### Elastic constant C44, volume per atom and density in crystals that contain yttrium

We calculated the elastic constant C44, volume per atom and density of 11 crystals that contain yttrium. The method was MACE-MPA-0+D3(BJ). The program was MACE. The results are collected in the table below.

```
crystal           structure  C44 (GPa)  volume per atom (Å³)  density (g/cm³)
YSc2In2N5              R-3m       99.8                  12.4              6.4
YInO3                   R32       57.7                  14.0              6.0
LuYAl2O6              P-3m1      142.9                  11.5              6.0
Ba2YNbO6             P4/mmm       63.8                  15.5              5.9
YAlO3      cubic perovskite      142.8                  10.0              5.4
Y3GaO6                   R3       58.3                  13.3              5.4
Sr2YFeO6              Fm-3m       53.5                  13.3              5.2
Y2Sc2AlN5              R-3m      130.3                  11.9              5.1
YScAl2N4               R-3m      134.6                  10.4              4.9
Y4As2S3               P-6m2       24.5                  25.0              4.4
YScAl2O6                 R3       81.0                  10.7              4.4
```

The volume per atom and the elastic constant C44 tend to move in opposite directions. Where the volume per atom is larger, the elastic constant C44 is usually lower. A few crystals may not follow this. Be careful with this trend. For Ba2YNbO6, the volume per atom is 15.5 Å³ and the elastic constant C44 is 63.8 GPa. For Sr2YFeO6, the volume per atom is 13.3 Å³ and the elastic constant C44 is 53.5 GPa. Here the larger volume per atom comes with an elastic constant C44 that is higher. Some crystals contain aluminium. There are 5 of them. On average, their elastic constant C44 is 126.3 GPa. For the others, the average is 59.6 GPa. The elastic constant C44 is highest for LuYAl2O6. Its value is 142.9 GPa. The elastic constant C44 is lowest for Y4As2S3. Its value is 24.5 GPa.